Here you find calculated formation energy and band gap for 9 crystals that contain scandium. The method is PBEsol, and the program is GPAW. The mean atomic mass is not a calculated result. It follows from the formula. PBEsol tends to give band gaps that are too small compared with measurements.

```
crystal        structure  formation energy (eV/atom)  mean atomic mass (u)  band gap (eV)
ScHf2AlO7             C2                       -3.31                    49            4.0
LaScAl2O6          Fm-3m                       -3.12                    33            1.8
Ca2ScNbO6         P4/mmm                       -3.06                    31            1.4
ScAlBi2O6           I4/m                       -2.22                    59            1.1
Sc2Se3             P-3m1                       -1.66                    65            1.1
ScAlN2              C2/m                       -1.60                    25            0.7
Sc3SbTe5Se            Cm                       -0.95                    97            0.5
ScAlGa4In2As8         Pm                       -0.32                    74            0.2
ScAuP              P-62m                       -0.82                    91            0.0
```

- ScAlGa4In2As8 has the highest formation energy in the table, with -0.32 eV/atom. ScHf2AlO7 has the lowest formation energy, with -3.31 eV/atom.
- Compare the formation energy and band gap columns. Mostly, where the formation energy is higher, the band gap is smaller.
- Not all crystals follow it. ScAlGa4In2As8 has a higher formation energy than ScAuP, -0.32 eV/atom versus -0.82 eV/atom. Its band gap, however, is larger: 0.2 eV versus 0.0 eV.
- 4 crystals in the table contain oxygen. Their mean formation energy is -2.93 eV/atom. For the others, the mean is -1.07 eV/atom.